Table entries give the density, minimum direct gap and mean nearest-neighbour distance for 11 crystals of three elements. These values come from rev-vdW-DF2 calculations carried out in CP2K 2026.2. Unlike the other columns, the mean atomic mass comes from the formula alone.

```
crystal       structure  density (g/cm³)  mean atomic mass (u)  minimum direct gap (eV)  mean nearest-neighbour distance (Å)
BAsO4               I-4              3.6                 24.95                      4.5                               1.5236
B3Sb2As            Imm2              5.7                 58.48                      1.4                               2.1630
Ba2GeO4          I4/mmm              6.4                 58.76                      2.6                               2.1796
SiGeP2              R3m              2.9                 40.67                      1.6                               2.3022
ZnHgS2              R3m              5.9                 82.52                      0.2                               2.4089
Hg2ICl             I4mm              7.2                140.88                      2.2                               2.6154
Mg3HgSe4          P-43m              4.4                 73.67                      1.2                               2.6193
ScNiSb     half-Heusler              6.6                 75.14                      1.2                               2.6460
Sn2Se3S            P3m1              5.4                 84.40                      0.5                               2.7365
Pb2SeS           P4/nmm              7.5                131.36                      0.4                               3.0295
Pb5Te2Se3          R-3m              7.8                152.81                      0.5                               3.1822
```

Crystals with a larger mean nearest-neighbour distance tend to have a higher mean atomic mass as well. The tendency does not hold for Mg3HgSe4 and ZnHgS2. Of the two, Mg3HgSe4 has the larger mean nearest-neighbour distance, at 2.6193 Å compared with 2.4089 Å. Its mean atomic mass, however, is lower: 73.67 u compared with 82.52 u. The mean nearest-neighbour distance ranges from 1.5236 Å for BAsO4 to 3.1822 Å for Pb5Te2Se3.